Consider the 11 crystals of space group R-3 that contain oxygen in the table below, whose band gaps have been obtained from HSE06 calculations run in VASP. The calculations were done on structures relaxed beforehand with a separate method, PBE. Only the mean atomic mass does not stem from the calculations, since the formula already determines it.

| crystal | mean atomic mass (u) | band gap (eV) |
|---|---|---|
| W3MoO12 | 52.47 | 1.241 |
| TiSnO3 | 42.91 | 2.497 |
| ZnSnO3 | 46.42 | 2.955 |
| Na2PdO6 | 27.60 | 1.474 |
| La2MoO6 | 52.20 | 3.660 |
| Ba2BiSbO6 | 70.14 | 2.814 |
| MgSiO3 | 20.08 | 7.585 |
| La2LuAlO6 | 57.58 | 6.363 |
| Na2PtO6 | 37.45 | 2.694 |
| AlGaO3 | 28.94 | 5.554 |
| MgTiO3 | 24.03 | 5.201 |

In this set of crystals, knowing the mean atomic mass tells us little about the band gap. The band gap is largest for MgSiO3, at 7.585 eV, and smallest for W3MoO12, at 1.241 eV.